## Crystals of space group P3m1: calculated band gaps

For 6 crystals of space group P3m1, the band gaps were determined by calculation. The method was PBE and the code was CP2K 2026.2. All structures had been optimised with LDA before the present calculations. The mean atomic mass is not a calculated quantity but follows directly from the chemical formula.

```
crystal,band gap (eV),mean atomic mass (u)
Hf2TiNb3N6,0.0,64
Zn8SeS7,1.8,52
Hg8Te4SeS3,0.0,143
Ga6As5P,0.8,69
Al6As5P,1.4,47
In6As5P,0.0,91
```

A monotonic decrease in the band gap is found for Al6As5P 1.4 eV, Ga6As5P 0.8 eV, In6As5P 0.0 eV, whose members differ by one element from the same group. The band gap and the mean atomic mass broadly move in opposite directions: where the former is larger, the latter is usually lower. Comparing Zn8SeS7 with Al6As5P illustrates a departure from the trend. With a band gap of 1.8 eV against 1.4 eV, Zn8SeS7 might be expected to follow the pattern, yet its mean atomic mass of 52 u is higher than the 47 u found for Al6As5P.